**Computed work function, mean nearest-neighbour distance and density of states near the Fermi level in films that contain germanium**

Here you find 20 films that contain germanium with their work function, mean nearest-neighbour distance and density of states near the Fermi level, all calculated with PBEsol using the unnamed code.

| crystal | crystal structure | film | work function (eV) | mean nearest-neighbour distance (Å) | DOS within 0.2 eV of the Fermi level (states/eV per atom) |
|---|---|---|---|---|---|
| V3GeN(110) | Cmcm | 8.6 Å | 3.86 | 2.02 | 0.875 |
| Hf3Ge2(100) | P4/mbm | 7.1 Å | 3.94 | 2.68 | 1.111 |
| Si2GeSnC2(100) | Imm2 | 9.3 Å | 4.40 | 2.01 | 0.239 |
| W2SiGe(11-20) | P-6m2 | 7.8 Å | 4.63 | 2.49 | 0.708 |
| TaGeAs(0001) | – | 9 Å, As at the surface | 4.48 | 2.63 | 0.423 |
| ThMn2Ge2(100) | I4/mmm | 6.0 Å | 3.99 | 2.50 | 0.965 |
| Y2NiCuGe(100) | – | 8 Å, Cu at the surface | 3.75 | 2.59 | 0.817 |
| Li4MgHg2Ge(11-20) | R3m | 4.6 Å | 3.54 | 2.71 | 0.387 |
| NbW2SiGe5(010) | Cm | 9.3 Å | 4.34 | 2.59 | 0.700 |
| HfTiSiGe(010) | Pm | 16.5 Å | 3.85 | 2.54 | 0.455 |
| Ti2SiGe(010) | P2_1/m | 9.1 Å | 4.00 | 2.48 | 0.542 |
| HfGeTe(100) | – | 10 Å, Ge at the surface | 4.40 | 2.80 | 0.324 |
| TiVGe2(100) | Imm2 | 8.0 Å | 3.96 | 2.53 | 0.826 |
| CoIrSiGe(100) | P2_1 | 13.8 Å | 4.65 | 2.33 | 0.656 |
| W3Si5Ge(010) | Fmm2 | 6.8 Å | 4.42 | 2.52 | 0.692 |
| WSiGe(100) | I4mm | 6.5 Å | 4.91 | 2.57 | 0.735 |
| NiPdGe(100) | Pmn2_1 | 7.8 Å | 4.86 | 2.41 | 0.618 |
| Sr2LiGe3(010) | Pnnm | 17.6 Å | 2.52 | 2.78 | 0.210 |
| Al5Ru3Ge(10-10) | – | 15 Å, Ge at the surface | 4.61 | 2.52 | 0.600 |
| ZrPtGe2(010) | – | 7 Å, Zr at the surface | 4.05 | 2.61 | 0.790 |

The highest density of states near the Fermi level in the table belongs to Hf3Ge2(100) (1.111 states/eV per atom), the lowest to Sr2LiGe3(010) (0.210 states/eV per atom). In this table, mean nearest-neighbour distance and density of states near the Fermi level are not related in any clear way. HfTiSiGe(010) and TiVGe2(100) have nearly the same mean nearest-neighbour distance (2.54 Å and 2.53 Å) but clearly different densities of states near the Fermi level (0.455 states/eV per atom and 0.826 states/eV per atom).